In a series of UPET calculations with PET-MAD-S 1.6, the elastic constant C11 and Debye temperature were determined for 14 crystals that contain hafnium, and the table summarizes the outcome.

| crystal | structure | C11 (GPa) | elastic Debye temperature (K) |
|---|---|---|---|
| Hf4Te3SeS4 | R3m | 79.3 | 210 |
| HfPtSi | half-Heusler | 246.3 | 300 |
| HfNbGe2 | P4/mmm | 218.7 | 305 |
| HfAl | P4/mmm | 190.5 | 325 |
| Hf2SN2 | P6_3/mmc | 270.7 | 348 |
| HfWC | P3m1 | 416.6 | 377 |
| Hf2MoCN2 | P3m1 | 394.6 | 462 |
| Hf2Si3C5 | R3m | 325.0 | 481 |
| Hf3CN2 | P-3m1 | 411.0 | 483 |
| ZrHfAl4 | F-43m | 257.8 | 509 |
| HfNbVN3 | I4mm | 440.4 | 534 |
| Zr4HfCN4 | R3m | 391.3 | 591 |
| Zr2HfAl2N5 | R-3m | 395.2 | 636 |
| HfNb2Mo3N6 | P3m1 | 457.4 | 660 |

On the whole, the Debye temperature is higher where the elastic constant C11 is higher, even if not every pair of crystals follows this pattern. Not all crystals follow the trend, as HfWC and ZrHfAl4 show. The elastic constant C11 is higher for HfWC (416.6 GPa versus 257.8 GPa), but the Debye temperature of HfWC, 377 K, is lower than that of ZrHfAl4, 509 K.

Another exception is found when Hf3CN2 is compared with Zr4HfCN4. With 411.0 GPa against 391.3 GPa, Hf3CN2 has the higher elastic constant C11 of the two, yet its Debye temperature is lower, namely 483 K as opposed to 591 K for Zr4HfCN4. The elastic constant C11 of HfNb2Mo3N6, 457.4 GPa, is the highest in the set, whereas that of Hf4Te3SeS4, 79.3 GPa, is the lowest. For the 7 crystals that contain nitrogen, the mean elastic constant C11 is 394.4 GPa, and for all other crystals in the table it is 247.7 GPa. These results say nothing about whether all of the crystals can be made, and some of them have so far existed only on paper.